# Computed maximum shift of a host atom, outward shift of the neighbours and defect formation energy of point defects in crystals that contain lanthanum

We calculated the maximum shift of a host atom, outward shift of the neighbours and defect formation energy of 9 point defects in crystals that contain lanthanum with PBEsol in VASP 6.6.1, and the table collects the results.

| crystal | crystal structure | defect | max. shift of a host atom (Å) | mean outward shift of neighbours (Å) | defect formation energy (eV) |
|---|---|---|---|---|---|
| LaAs | rock salt | La vacancy, cell of 53 atoms | 0.09 | 0.09 | 3.80 |
| LaMgNi4 | F-43m | Mg vacancy, cell of 23 atoms | 0.34 | 0.01 | 0.77 |
| LaCu5 | P6/mmm | Cu vacancy (6-fold site), cell of 35 atoms | 0.17 | 0.01 | 0.77 |
| LaCu2 | P6/mmm | Cu vacancy, cell of 35 atoms | 0.05 | 0.01 | 0.55 |
| LaYNb2O8 | C2 | Y-on-Nb antisite (site 1 of 2), cell of 24 atoms | 0.33 | 0.27 | 3.65 |
| LaCI | – | C vacancy, sheet, cell of 23 atoms | 0.63 | -0.63 | 1.21 |
| La2C2IBr | – | Br-on-I antisite, sheet, cell of 24 atoms | 0.02 | -0.01 | -0.54 |
| LaRu2Si2 | I4/mmm | La vacancy, cell of 24 atoms | 0.02 | 0.00 | 5.15 |
| La2H5 | I4_1/amd | H vacancy (12-fold site), cell of 27 atoms | 2.32 | -0.20 | -0.34 |

Knowing the maximum shift of a host atom of a crystal in this table says little about its outward shift of the neighbours. All defects here carry no charge. Their energies assume that atoms are exchanged with the pure elements.